Calculations with PET-OMat-S in UPET were carried out for 14 crystals that contain chlorine, and the resulting mean nearest-neighbour distance and density are tabulated below. The mean atomic mass is not a result of the calculations but follows directly from the chemical formula.

<table>
<tr><th>crystal</th><th>mean nearest-neighbour distance (Å)</th><th>density (g/cm³)</th><th>mean atomic mass (u)</th></tr>
<tr><td>CsPbI2Cl (Pmmm)</td><td>3.29</td><td>4.569</td><td>125.87</td></tr>
<tr><td>Rb2Sn2I3Cl3 (Pmmm)</td><td>3.13</td><td>3.513</td><td>89.54</td></tr>
<tr><td>K2AgCl3 (I4/mmm)</td><td>2.83</td><td>2.807</td><td>48.74</td></tr>
<tr><td>TiBrCl (half-Heusler)</td><td>2.81</td><td>3.962</td><td>54.41</td></tr>
<tr><td>Cs2InCuCl6 (Fm-3m)</td><td>2.79</td><td>3.931</td><td>65.69</td></tr>
<tr><td>ZrCl2 (fluorite)</td><td>2.78</td><td>4.068</td><td>54.04</td></tr>
<tr><td>RbFeCl3 (P6_3/mmc)</td><td>2.70</td><td>3.074</td><td>49.53</td></tr>
<tr><td>Rb2MoCl6 (Fm-3m)</td><td>2.67</td><td>2.944</td><td>53.29</td></tr>
<tr><td>SmClO (P4/nmm)</td><td>2.57</td><td>6.148</td><td>67.27</td></tr>
<tr><td>CuAg3Cl4 (P-43m)</td><td>2.45</td><td>4.325</td><td>66.12</td></tr>
<tr><td>PbSbClO2 (Cmcm)</td><td>2.42</td><td>6.714</td><td>79.28</td></tr>
<tr><td>CuCl (wurtzite)</td><td>2.32</td><td>4.170</td><td>49.50</td></tr>
<tr><td>BaTeCNCl (P2_1/m)</td><td>2.09</td><td>3.841</td><td>65.28</td></tr>
<tr><td>Pt2NCl (P4_2)</td><td>2.01</td><td>8.566</td><td>109.90</td></tr>
</table>

The highest density in the table is found for Pt2NCl, at 8.566 g/cm³, and the lowest density for K2AgCl3, at 2.807 g/cm³. On the whole, a higher density is accompanied by a higher mean atomic mass, though some exceptions occur.

An exception to this is found in CuCl and Rb2Sn2I3Cl3. The density of CuCl is higher (4.170 g/cm³ against 3.513 g/cm³), yet its mean atomic mass is lower, at 49.50 u compared with 89.54 u. Although the atoms of Rb2Sn2I3Cl3 are heavier, Rb2Sn2I3Cl3 is the less dense of the two. This is explained by the volume per atom: 42.328 Å³ for Rb2Sn2I3Cl3 against 19.709 Å³ for CuCl. Since density is mean atomic mass divided by volume per atom, the larger volume more than makes up for the heavier atoms. The 3 crystals that contain rubidium have a mean density of 3.177 g/cm³, whereas the mean for the others is 4.827 g/cm³. It should be kept in mind that such calculations cannot establish whether every crystal listed can be made. Some are known only on paper.